**Crystals that contain gallium and their calculated formation energy, density, band gap and mean nearest-neighbour distance**

Calculations with Quantum ESPRESSO 7.5 at the PBEsol level supply the formation energy, density, band gap and mean nearest-neighbour distance of the 8 crystals that contain gallium assembled in the table.

| crystal | formation energy (eV/atom) | density (g/cm³) | band gap (eV) | mean nearest-neighbour distance (Å) |
|---|---|---|---|---|
| Sc4Al3GaO12 (R3) | -3.1564 | 4.3 | 4.3 | 1.954 |
| Al3GaS6 (R3) | -0.9736 | 3.3 | 1.8 | 2.372 |
| GaCu2BS4 (I-4) | -0.5155 | 4.4 | 1.8 | 2.062 |
| NbGaP (P-62m) | -0.3713 | 7.0 | 0.0 | 2.577 |
| AlGa2InAs4 (P-42m) | -0.2990 | 5.0 | 0.4 | 2.481 |
| Al2Ga2InSb5 (Imm2) | -0.1019 | 5.1 | 0.3 | 2.675 |
| GaIn3Sb4 (P-43m) | -0.0790 | 5.7 | 0.0 | 2.728 |
| GaInBAs3 (Imm2) | 0.0495 | 5.5 | 0.0 | 2.334 |

Of the crystals in the table, GaIn3Sb4 has the largest mean nearest-neighbour distance, at 2.728 Å, while Sc4Al3GaO12 has the smallest, at 1.954 Å. Taken together, the entries show the band gap falling as the mean nearest-neighbour distance grows in most cases, so that a larger mean nearest-neighbour distance mostly goes with a smaller band gap. One pair that goes against it is AlGa2InAs4 and GaInBAs3. Although AlGa2InAs4 has the larger mean nearest-neighbour distance, 2.481 Å compared with 2.334 Å, its band gap of 0.4 eV is larger than the 0.0 eV of GaInBAs3.